Change in volume per atom and distance to the site's neighbours of point defects in crystals that contain selenium

The table collects PET-OMat-S+D3(BJ) results from UPET 0.3.1 for the change in volume per atom and distance to the site's neighbours of 14 point defects in crystals that contain selenium.

| crystal | crystal structure | defect | change in volume (%) | mean distance to neighbours (Å) |
|---|---|---|---|---|
| Ga3InSe2S2 | P3m1 | Cd-doped, cell of 32 atoms | 0.92 | 2.550 |
| WMoSe4 | P-6m2 | 6.25% Cl, +0.75% biaxial strain in the (0001) plane | 0.08 | 2.489 |
| SiSe2 | Ibam | Br-doped, cell of 36 atoms | −0.34 | 2.449 |
| WSe2 | P6_3/mmc | Ir-doped, cell of 24 atoms | 0.17 | 2.555 |
| WMo3Te4Se4 | P3m1 | I-doped, cell of 36 atoms | 0.25 | 2.713 |
| Bi2TeSe2 | R-3m | 25% As | −3.60 | 2.837 |
| Sb2Te2Se | R-3m | 3.85% Ti | −0.24 | 2.714 |
| BiSbTe2Se | R3m | 14.3% As | −0.01 | 2.962 |
| W2Se3S | P3m1 | Te-doped, cell of 24 atoms | 3.25 | 2.706 |
| Se | P3_221 | 3.7% Te | 0.91 | 2.624 |
| Ga2TeSe | P3m1 | Zn-doped, cell of 32 atoms | −0.95 | 2.568 |
| HfSnSe3S | P3m1 | Br-doped, cell of 24 atoms | 1.76 | 2.886 |
| Mo2Se3S | P3m1 | W-doped, cell of 24 atoms | 0.10 | 2.523 |
| HfSeS | P3m1 | 25% Cl | −2.47 | 2.635 |

The largest distance to the site's neighbours belongs to BiSbTe2Se with 14.3% As, with 2.962 Å. At the other end, the distance to the site's neighbours of Br-doped SiSe2 is smallest, with 2.449 Å. The distance to the site's neighbours and the change in volume per atom show no clear relation in this table. The mean distance to the site's neighbours is 2.759 Å among the 5 crystals that contain tellurium and 2.602 Å among the others.